**Table of Fermi velocity, density, lattice parameter a and formation energy for crystals of space group R-3m that contain carbon**

We calculated the Fermi velocity, density, lattice parameter a and formation energy of 7 crystals of space group R-3m that contain carbon with optB88-vdW in VASP. The table collects the results.

| crystal | mean Fermi velocity (×10⁵ m/s) | density (g/cm³) | a (Å) | formation energy (eV/atom) |
|---|---|---|---|---|
| Hf2PC | 6.8 | 10.94 | 3.44 | -1.1659 |
| Hf2CO | 6.9 | 13.05 | 3.25 | -1.9702 |
| Hf2CN | 8.9 | 13.13 | 3.25 | -1.5965 |
| HfAlC2 | 4.5 | 8.41 | 3.23 | -0.2591 |
| HfTaC2 | 7.2 | 13.45 | 3.22 | -0.9394 |
| TaNbC2 | 7.0 | 10.86 | 3.18 | -0.6415 |
| TaVC2 | 4.6 | 10.39 | 3.08 | -0.5851 |

As a tendency, a lower formation energy is found together with a larger lattice parameter a. Compared with TaNbC2, HfAlC2 has the larger lattice parameter a (3.23 Å against 3.18 Å), yet its formation energy is higher, at -0.2591 eV/atom against -0.6415 eV/atom. The mean lattice parameter a is 3.16 Å for the 3 crystals that contain tantalum and 3.29 Å for the others. In the table, the largest lattice parameter a belongs to Hf2PC (3.44 Å) and the smallest lattice parameter a to TaVC2 (3.08 Å).